Formation energy, density and maximum zone-centre phonon frequency without LO shift calculated for crystals of space group Amm2

For 7 crystals of space group Amm2, the formation energy, density and maximum zone-centre phonon frequency without LO shift were computed at the r2SCAN level with the unnamed plane-wave code. The results are collected in the table.

| crystal | formation energy (eV/atom) | density (g/cm³) | max. phonon at Γ, no LO shift (cm⁻¹) |
|---|---|---|---|
| CsSN | 0.0066 | 3.801 | 1073 |
| SrCaTi2O6 | -3.4242 | 4.505 | 788 |
| BaCaTi2O6 | -3.3987 | 5.002 | 767 |
| SrTi2SnO6 | -2.9426 | 5.350 | 729 |
| Al4SbAs3 | -0.5045 | 3.857 | 381 |
| Ga4SbAs3 | -0.3626 | 5.357 | 259 |
| In4SbAs3 | -0.3279 | 5.541 | 212 |

The density ranges from 3.801 g/cm³ for CsSN to 5.541 g/cm³ for In4SbAs3. Crystals with a higher maximum zone-centre phonon frequency without LO shift tend to have a lower density. Against this trend, the density of BaCaTi2O6 (5.002 g/cm³) is higher than that of Al4SbAs3 (3.857 g/cm³), even though the maximum zone-centre phonon frequency without LO shift of BaCaTi2O6 (767 cm⁻¹) is higher than that of Al4SbAs3 (381 cm⁻¹). In the series Al4SbAs3 3.857 g/cm³, Ga4SbAs3 5.357 g/cm³, In4SbAs3 5.541 g/cm³, a single element is replaced by the next one down its group, and the density rises at each step.